I computed the degree of spin polarisation near the Fermi level, formation energy and net spin moment per atom of 6 crystals that contain nickel at the PBE level with SIESTA 5.4.2, and the table below summarizes the values. Note on the mean atomic mass: it follows from the formula and does not depend on the calculations.

| crystal | mean atomic mass (u) | degree of spin polarisation (%) | formation energy (eV/atom) | net moment per atom (μB) |
|---|---|---|---|---|
| Fe4Ni (C2/m) | 56 | 53.7 | 0.05 | 2.182 |
| FeCoNi (I4mm) | 58 | 75.3 | -0.01 | 1.669 |
| Ni2Ru (antifluorite) | 73 | 7.4 | 0.84 | 0.954 |
| CoNiRu (I4mm) | 73 | 4.4 | 0.15 | 0.556 |
| ZnCdNi2O4 (Cm) | 45 | 96.5 | -0.83 | 0.501 |
| CoNiMo (I4mm) | 71 | 31.6 | 0.08 | 0.418 |

As a rule, though with some exceptions, I find a lower formation energy for crystals whose degree of spin polarisation near the Fermi level is higher. This does not hold for Ni2Ru and CoNiRu. Although the degree of spin polarisation near the Fermi level of Ni2Ru is higher (7.4 % compared with 4.4 %), its formation energy of 0.84 eV/atom is higher than the 0.15 eV/atom of CoNiRu. In this set, the degree of spin polarisation near the Fermi level is highest for ZnCdNi2O4 and lowest for CoNiRu.